The table holds 12 films with (11-20) faces with their surface energy and electron affinity, all calculated with PBEsol using GPAW 26.7.0.

```
crystal          crystal structure    film  surface energy (J/m²)  electron affinity (eV)
GePb2C(11-20)                  R3m   8.1 Å                 -0.094                    3.87
Al3AsPN(11-20)                P3m1   3.7 Å                  0.363                    3.90
In2SbP(11-20)                 P3m1   8.7 Å                  0.387                    3.88
Zn3SeS2(11-20)                P3m1   7.7 Å                  0.462                    3.68
InTlS2(11-20)             P6_3/mmc   5.7 Å                  0.463                    3.78
In3SbAsP(11-20)               P3m1   8.7 Å                  0.478                    3.98
GaSb(11-20)               wurtzite  12.9 Å                  0.491                    3.96
NaBiSeS(11-20)                 R3m   6.1 Å                  0.635                    3.97
BeGeAs2(11-20)                 R3m   3.8 Å                  0.681                    4.47
Al3As2P(11-20)                P3m1   4.0 Å                  0.704                    3.82
AlIn2P3(11-20)                P3m1   8.1 Å                  0.763                    4.01
HfSiC2(11-20)                 P3m1   6.6 Å                  1.682                    2.99
```

I checked whether the electron affinity tracks the surface energy, and in this set it does not in any clear way. I get the smallest electron affinity for HfSiC2(11-20) (2.99 eV) and the largest electron affinity for BeGeAs2(11-20) (4.47 eV).